# Crystals that contain zinc: Debye temperature, minimum optical phonon frequency and Poisson's ratio

In this exercise we look at 13 crystals that contain zinc. Their Debye temperature, minimum optical phonon frequency and Poisson's ratio were calculated with PBEsol, using the unnamed plane-wave code, and are listed in the table.

```json
[
  {"crystal": "ZnCr2O4", "structure": "I4_1/amd", "elastic Debye temperature (K)": 531.8, "min. optical phonon at Γ (cm⁻¹)": 130.9, "Poisson's ratio": 0.351},
  {"crystal": "Zn4SiGeO8", "structure": "I-4", "elastic Debye temperature (K)": 423.7, "min. optical phonon at Γ (cm⁻¹)": 93.0, "Poisson's ratio": 0.358},
  {"crystal": "MgZn3Se4", "structure": "Cm", "elastic Debye temperature (K)": 256.7, "min. optical phonon at Γ (cm⁻¹)": 49.9, "Poisson's ratio": 0.328},
  {"crystal": "ZnAg2SiS4", "structure": "Pmn2_1", "elastic Debye temperature (K)": 274.1, "min. optical phonon at Γ (cm⁻¹)": 36.4, "Poisson's ratio": 0.358},
  {"crystal": "ZnCdHg4S6", "structure": "Cm", "elastic Debye temperature (K)": 188.7, "min. optical phonon at Γ (cm⁻¹)": 25.8, "Poisson's ratio": 0.370},
  {"crystal": "ZnO", "structure": "P4_2/mnm", "elastic Debye temperature (K)": 360.5, "min. optical phonon at Γ (cm⁻¹)": 48.1, "Poisson's ratio": 0.384},
  {"crystal": "ZnCu2GeSe4", "structure": "I-42m", "elastic Debye temperature (K)": 270.4, "min. optical phonon at Γ (cm⁻¹)": 59.4, "Poisson's ratio": 0.320},
  {"crystal": "Mg2Zn2CdSe5", "structure": "Imm2", "elastic Debye temperature (K)": 234.0, "min. optical phonon at Γ (cm⁻¹)": 38.5, "Poisson's ratio": 0.343},
  {"crystal": "Zn4CdTeSe4", "structure": "Imm2", "elastic Debye temperature (K)": 238.2, "min. optical phonon at Γ (cm⁻¹)": 34.8, "Poisson's ratio": 0.322},
  {"crystal": "Zn3HgTe2Se2", "structure": "P3m1", "elastic Debye temperature (K)": 199.6, "min. optical phonon at Γ (cm⁻¹)": 21.0, "Poisson's ratio": 0.327},
  {"crystal": "ZnAu2O4", "structure": "I4_1/amd", "elastic Debye temperature (K)": 239.7, "min. optical phonon at Γ (cm⁻¹)": 53.5, "Poisson's ratio": 0.351},
  {"crystal": "Zn3Te2S", "structure": "P3m1", "elastic Debye temperature (K)": 249.7, "min. optical phonon at Γ (cm⁻¹)": 37.8, "Poisson's ratio": 0.300},
  {"crystal": "Zn2AlAuTe4", "structure": "I-42m", "elastic Debye temperature (K)": 204.6, "min. optical phonon at Γ (cm⁻¹)": 34.9, "Poisson's ratio": 0.318}
]
```

- For the Debye temperature, the extremes are ZnCr2O4 at 531.8 K and ZnCdHg4S6 at 188.7 K.
- On the whole, the minimum optical phonon frequency is higher where the Debye temperature is higher.
- ZnAg2SiS4 goes against this tendency. Its Debye temperature is higher than that of ZnAu2O4 (274.1 K against 239.7 K), yet its minimum optical phonon frequency, 36.4 cm⁻¹, is lower than the 53.5 cm⁻¹ of ZnAu2O4.
- Likewise, ZnO does not fit the pattern when set beside ZnCu2GeSe4. Its Debye temperature is higher (360.5 K against 270.4 K), yet the minimum optical phonon frequency of ZnO is lower than that of ZnCu2GeSe4, 48.1 cm⁻¹ against 59.4 cm⁻¹.
- The 4 crystals that contain oxygen have a mean Debye temperature of 388.9 K. For the others, the mean is 235.1 K.